# Calculated values of Poisson's ratio, longitudinal speed of sound and transverse speed of sound across crystals that contain oxygen

The data set covers 7 crystals that contain oxygen. For each of them the Poisson's ratio, longitudinal speed of sound and transverse speed of sound were calculated in Quantum ESPRESSO 7.5 with AM05, and the results are listed in the table.

| crystal | structure | Poisson's ratio | longitudinal speed of sound (km/s) | transverse speed of sound (km/s) |
|---|---|---|---|---|
| WO3 | ReO3 type | 0.2734 | 7.8 | 4.3 |
| ZrO2 | fluorite | 0.3069 | 8.0 | 4.2 |
| WO3 | P4/nmm | 0.2633 | 6.6 | 3.7 |
| HfO2 | fluorite | 0.3047 | 6.2 | 3.3 |
| LuYO3 | P3m1 | 0.3628 | 5.1 | 2.4 |
| BaGeO3 | Amm2 | 0.2864 | 4.3 | 2.4 |
| CdO | zinc blende | 0.4176 | 4.4 | 1.6 |

As a rule, though not without exceptions, the crystals whose transverse speed of sound is higher are also those whose longitudinal speed of sound is higher. An example that runs the other way is WO3 (ReO3 type), whose transverse speed of sound of 4.3 km/s is higher than the 4.2 km/s of ZrO2, while its longitudinal speed of sound, 7.8 km/s, is lower than the 8.0 km/s found for ZrO2. Of all entries, ZrO2 has the highest longitudinal speed of sound, at 8.0 km/s, while BaGeO3 has the lowest longitudinal speed of sound, at 4.3 km/s.